### How crystals that contain silicon compare in net spin moment per atom, density and mean nearest-neighbour distance

For 10 crystals that contain silicon, we calculated the net spin moment per atom, density and mean nearest-neighbour distance with PBEsol, using VASP, and gathered the results in the table. The average atomic mass comes from the chemical formula rather than from the calculations.

```
crystal        structure  net moment per atom (μB)  density (g/cm³)  mean nearest-neighbour distance (Å)  mean atomic mass (u)
Ti6VSiC4           P-6m2                       0.0              4.8                                2.199                    35
EuIn2Si2            P4mm                       1.4              5.3                                2.790                    88
SrEuSiGe3           Imm2                       1.1              5.9                                2.662                    81
FeCo3Si4              R3                       0.1              6.7                                2.286                    43
LaCoPdSi2          I-4m2                       0.2              7.1                                2.549                    72
EuPd2Si2          I4/mmm                       1.4              8.1                                2.569                    84
Fe4Co2SiGe         P-4m2                       1.2              8.4                                2.409                    55
Co7IrSi4            Pmm2                       0.1              9.1                                2.302                    60
Co2NiPtSi2Ge2       P4mm                       0.0              9.4                                2.365                    72
Co6Pt2SiGe3         P3m1                       0.2             11.3                                2.362                    82
```

There is a clear tendency here for a larger mean nearest-neighbour distance to come with a larger net spin moment per atom. Compare Co2NiPtSi2Ge2 with FeCo3Si4. Co2NiPtSi2Ge2 has a larger mean nearest-neighbour distance, 2.365 Å against 2.286 Å, and still its net spin moment per atom, at 0.0 μB, is smaller than that of FeCo3Si4, at 0.1 μB. Among the 3 crystals that contain europium, the mean net spin moment per atom is 1.3 μB. The remaining crystals average 0.3 μB. Not all of these crystals are necessarily real. Calculations of this kind do not show which ones can be made, and a few exist only on paper.